The following table brings together 7 films that contain gallium, with ionisation energy, band gap and electron affinity for each, as calculated with PBE0@PBE in the program GPAW 26.7.0. Before these calculations, the crystal structures had been relaxed with a different method, PBE.

```
crystal           crystal structure                    film  ionisation energy (eV)  band gap (eV)  electron affinity (eV)
GaP(11-20)                     R-3m                   5.8 Å                    5.68            1.4                    4.31
Al2Ga2InAs5(010)                 Cm                   6.2 Å                    5.90            1.7                    4.20
Ga5AsP4(010)                     Cm                   7.9 Å                    6.03            2.6                    3.44
Ga3As2P(100)                   Imm2                   8.0 Å                    5.85            2.5                    3.34
AlGa2P3(100)                 Cmc2_1                  11.6 Å                    6.33            3.1                    3.25
AlGa3InP5(100)                    –  9 Å, In at the surface                    5.22            2.6                    2.65
BaLaGaO4(100)                  I4mm                   9.9 Å                    5.93            4.2                    1.70
```

As a rule, crystals with a larger band gap here have a smaller electron affinity, though the pattern is not without exceptions. Ga5AsP4(010) and Ga3As2P(100) go against the tendency: Ga5AsP4(010) has the larger band gap of the two (2.6 eV against 2.5 eV), while its electron affinity is larger (3.44 eV against 3.34 eV).